Using SIESTA with PBEsol, we computed work function and density of states near the Fermi level for 16 films with (010) faces. The values follow. These calculations use structures relaxed with PBE.

| crystal | crystal structure | film | work function (eV) | DOS within 0.2 eV of the Fermi level (states/eV per atom) |
|---|---|---|---|---|
| TaNb2CN2(010) | Imm2 | 8.8 Å | 3.06 | 0.41 |
| NiGe(010) | Pmmn | 5.0 Å | 4.24 | 0.42 |
| Al6CoNi3Ru2(010) | Cmmm | 18.7 Å | 4.79 | 0.42 |
| NiPtSi2(010) | Pmc2_1 | 17.6 Å | 4.62 | 0.44 |
| WMoSi4(010) | Cmmm | 7.9 Å | 4.40 | 0.49 |
| BaPd2BiSb(010) | Pmm2 | 12.2 Å | 3.51 | 0.56 |
| TiTaAl4(010) | Amm2 | 5.9 Å | 4.08 | 0.64 |
| TiTaSiGe(010) | Cm | 7.1 Å | 4.13 | 0.81 |
| TiW5(010) | Cmmm | 6.7 Å | 4.79 | 0.91 |
| NbW(010) | Cmme | 9.1 Å | 4.36 | 0.91 |
| NbW2Mo3(010) | Amm2 | 6.8 Å | 4.49 | 0.92 |
| FeCoB2(010) | Pmc2_1 | 3.9 Å | 4.55 | 0.95 |
| HfTiN(010) | Cmmm | 3.8 Å | 3.30 | 0.99 |
| Nb2WMo2(010) | Fmm2 | 4.6 Å | 4.21 | 1.12 |
| Hf2Nb3(010) | Fmmm | 4.9 Å | 4.02 | 1.46 |
| TiTa(010) | Cmmm | 9.3 Å | 4.17 | 1.89 |

In this set, the work function does not follow the density of states near the Fermi level in any clear way. With 1.89 states/eV per atom, TiTa(010) tops the table in density of states near the Fermi level. At the bottom is TaNb2CN2(010), with 0.41 states/eV per atom.